Distance to the site's neighbours and change in volume per atom across point defects in crystals that contain carbon

What follows are the calculated distance to the site's neighbours and change in volume per atom of 12 point defects in crystals that contain carbon. The method was PET-OMat-S, and the program was UPET.

| crystal | crystal structure | defect | mean distance to neighbours (Å) | change in volume (%) |
|---|---|---|---|---|
| HfSiC2 | P6_3mc | 25% As, +0.8% biaxial strain in the (0001) plane | 2.42 | 11.32 |
| TaNb2CN2 | P3m1 | 25% Bi | 2.70 | 8.13 |
| Ti3NbAl2C2 | P3m1 | 25% Ge | 2.76 | 5.50 |
| ZrV2CN2 | P3m1 | 12.5% S | 2.43 | 4.78 |
| Si2GeC | P3m1 | 25% Ga | 2.10 | 3.98 |
| Si6GeC5 | P31m | 5.56% Bi | 2.28 | 3.60 |
| Zr3C2 | R3m | 7.14% Si | 2.55 | 2.31 |
| Si3C | R-3m | 16.7% P | 2.09 | 2.26 |
| Si6SnC7 | R3m | 5.56% Ga | 2.03 | 1.09 |
| SnC | P6_3mc | 6.25% N | 2.23 | −0.28 |
| Si7SnC8 | Cm | 12.5% N | 1.97 | −1.12 |
| CdCN2 | R-3m | 6.25% Ga | 2.13 | −1.72 |

- Ti3NbAl2C2 with 25% Ge has the largest distance to the site's neighbours in the table. The smallest belongs to Si7SnC8 with 12.5% N.
- There is a clear tendency here. The distance to the site's neighbours is usually larger when the change in volume per atom is larger.
- The tendency does not hold for Si6SnC7 with 5.56% Ga and CdCN2 with 6.25% Ga. Of the two, Si6SnC7 with 5.56% Ga has the larger change in volume per atom, at 1.09 % compared with −1.72 %. But its distance to the site's neighbours of 2.03 Å is smaller than the 2.13 Å of CdCN2 with 6.25% Ga.
- The mean distance to the site's neighbours comes to 2.15 Å for the 6 crystals that contain silicon. It comes to 2.47 Å for all the others.